Calculations with PET-MAD-S 1.6, performed in UPET 0.3.1, yield the defect formation energy and maximum shift of a host atom of the 13 copper interstitials listed below.

```
crystal     crystal structure                                                                      defect  defect formation energy (eV)  max. shift of a host atom (Å)
In2Se3                   P6_1                                           Cu interstitial, cell of 31 atoms                         0.048                          0.681
HgCdTe2                    P1                                           Cu interstitial, cell of 25 atoms                         0.704                          0.414
AlP                      Imm2  Cu interstitial, +0.8% biaxial strain in the (110) plane, cell of 33 atoms                         0.982                          0.049
Mg2Ge            antifluorite                                           Cu interstitial, cell of 25 atoms                         1.226                          0.022
Si5C                    I-4m2                                           Cu interstitial, cell of 31 atoms                         1.249                          1.744
CaCu5                  P6/mmm                                           Cu interstitial, cell of 37 atoms                         1.267                          0.573
WO3                   P-42_1m                                           Cu interstitial, cell of 33 atoms                         1.305                          0.130
SiPb6O8                P6_3mc                                           Cu interstitial, cell of 31 atoms                         1.357                          0.582
GaAlAs2                  C222                                           Cu interstitial, cell of 25 atoms                         1.373                          0.115
Zn2HgTe2Se               P3m1                                           Cu interstitial, cell of 25 atoms                         1.614                          0.087
Si4Ge                      Cm                                           Cu interstitial, cell of 31 atoms                         1.697                          0.057
Si5GeC4                    Cm                                           Cu interstitial, cell of 31 atoms                         4.093                          0.358
Cu                     I4/mmm  Cu interstitial, −0.8% biaxial strain in the (001) plane, cell of 28 atoms                         4.477                          0.357
```

The highest defect formation energy in the table belongs to the Cu interstitial in Cu, with 4.477 eV, and the lowest to the Cu interstitial in In2Se3, with 0.048 eV. A relation between the maximum shift of a host atom and the defect formation energy is not apparent from these data. All defects considered are neutral. Their energies are given for exchange of atoms with the pure elements.